# Crystals of space group P3m1: elastic constant C33, elastic constant C13 and density

This table contains 8 crystals of space group P3m1 and their elastic constant C33, elastic constant C13 and density, each calculated with SevenNet-0 in SevenNet.

```
crystal      C33 (GPa)  C13 (GPa)  density (g/cm³)
Hf2TiCN2         377.9     182.62           10.942
AlCuIr           313.9     132.55           11.619
YScAl2In2N6      347.6     111.10            5.971
AlCo3Cu4         259.6      99.84            8.019
GdScO3           134.7      79.23            6.400
Al3P2N           217.2      76.64            2.550
Mn3TeS2           80.3      42.29            3.902
Cd2AsBr           11.1       4.09            4.712
```

As a rule, though with exceptions, the crystals with a higher density also have a higher elastic constant C13. The tendency does not hold for Cd2AsBr and Al3P2N. The density of Cd2AsBr is higher, 4.712 g/cm³ against 2.550 g/cm³, but its elastic constant C13, 4.09 GPa, is lower than that of Al3P2N, 76.64 GPa. At 11.619 g/cm³, the density of AlCuIr is the highest in the set. That of Al3P2N, 2.550 g/cm³, is the lowest.